## Values of density of states near the Fermi level and change in volume per atom for point defects in crystals that contain aluminium

Values of density of states near the Fermi level and change in volume per atom are given for 8 point defects in crystals that contain aluminium. They were obtained from r2SCAN calculations run in VASP 6.6.1.

```
crystal      crystal structure                      defect  DOS within 0.4 eV of the Fermi level (states/eV per atom)  change in volume (%)
Al                      I4/mmm                    6.25% Ru                                                        0.4                 -2.89
ZrAl3                   I4/mmm  Sc-doped, cell of 32 atoms                                                        0.2                  0.08
LuAl3                 P6_3/mmc  Pb-doped, cell of 24 atoms                                                        0.3                  2.95
SrAl2GaAs                 P3m1  Cd-doped, cell of 30 atoms                                                        0.2                  1.35
Al3Ni                     R-3m                    16.7% Cd                                                        0.4                  5.39
TaNb2Al12Mo               Pmmm                    4.17% Ge                                                        0.3                 -0.03
SrAl2Si2                 P-3m1  Sn-doped, cell of 30 atoms                                                        0.1                  1.25
Sc3Al                 P6_3/mmc                     5.56% Y                                                        1.2                  1.44
```

Of the crystals listed, Al3Ni with 16.7% Cd has the largest change in volume per atom (5.39 %) and Al with 6.25% Ru the smallest (-2.89 %). No trend linking change in volume per atom to density of states near the Fermi level is evident in the data.